# Computed band gap, density, volume per atom and effective electron mass across crystals of space group C2

Below are 7 crystals of space group C2. For each, the table gives band gap, density, volume per atom and effective electron mass, calculated with rev-vdW-DF2 in CP2K.

| crystal | band gap (eV) | density (g/cm³) | volume per atom (Å³) | electron mass (mₑ) |
|---|---|---|---|---|
| LiZnPTe2Se2 | 0.632 | 4.36 | 28.1 | 0.66 |
| Si2SnO6 | 3.212 | 3.63 | 13.8 | 0.55 |
| Si2GeO6 | 4.489 | 3.26 | 12.7 | 0.52 |
| Cs2AlGaS4 | 3.024 | 3.30 | 30.8 | 0.36 |
| Li2Ga2SeS3 | 2.481 | 3.23 | 21.1 | 0.30 |
| Li2Ga2Se3S | 2.035 | 3.84 | 22.9 | 0.25 |
| ZnCdAs2S6 | 1.290 | 3.89 | 22.2 | 0.22 |

The highest density belongs to LiZnPTe2Se2 (4.36 g/cm³). The lowest density belongs to Li2Ga2SeS3 (3.23 g/cm³). Band gap and density tend to move in opposite directions. Where the band gap is larger, the density is mostly lower. One exception is Si2SnO6 compared with Li2Ga2SeS3. The band gap of Si2SnO6 is larger (3.212 eV against 2.481 eV). Its density, 3.63 g/cm³, is still higher than the 3.23 g/cm³ of Li2Ga2SeS3.